Work function and density of states near the Fermi level across films with (111) faces

The table below lists the work function and density of states near the Fermi level of 8 films with (111) faces, all calculated with PBE in Quantum ESPRESSO 7.5. These runs used structures relaxed previously with PBEsol.

```
crystal         crystal structure                     film  work function (eV)  DOS within 0.2 eV of the Fermi level (states/eV per atom)
PdRu3(111)             Cu3Au type                    8.7 Å               5.032                                                      1.539
Ta(111)                       bcc                    5.7 Å               3.673                                                      1.123
Ni2Cu3(111)                     –  10 Å, Ni at the surface               5.133                                                      0.974
Fe3Ni2Pt3(111)                  –   8 Å, Pt at the surface               5.212                                                      0.799
Rh2P(111)            antifluorite                   15.8 Å               4.694                                                      0.378
Au(111)                       fcc                   11.8 Å               5.198                                                      0.306
Cu3Au(111)             Cu3Au type                    8.6 Å               4.900                                                      0.303
Ag2Au3(111)                     –  12 Å, Ag at the surface               4.582                                                      0.291
```

Density of states near the Fermi level runs from 0.291 states/eV per atom for Ag2Au3(111) up to 1.539 states/eV per atom for PdRu3(111). As far as this table goes, knowing the density of states near the Fermi level of a crystal tells one little about its work function. The 3 crystals that contain gold have a mean density of states near the Fermi level of 0.300 states/eV per atom, against 0.963 states/eV per atom for the others.